### Results for crystals of space group Fm-3m: density and volume per atom

For each of 8 crystals of space group Fm-3m, the table gives density and volume per atom. Values are results of r2SCAN calculations carried out with VASP.

```
crystal    density (g/cm³)  volume per atom (Å³)
Cs2KYBr6               3.6                 40.74
Na2WBiO6               6.5                 13.73
KSr2H6                 2.7                 14.87
Sn3Se                  7.1                 25.45
ScB12                  2.9                  7.81
Ba2NaReH6              5.9                 13.71
WB3                   10.0                  8.97
Rb2NaScF6              3.7                 15.70
```

WB3 has the highest density in this set (10.0 g/cm³). The lowest value is that of KSr2H6 (2.7 g/cm³). Sorting the crystals by volume per atom gives no systematic ordering of the density. Density equals the mean atomic mass divided by the volume per atom. With mass in u and volume in Å³, the quotient multiplied by 1.6605 gives g/cm³.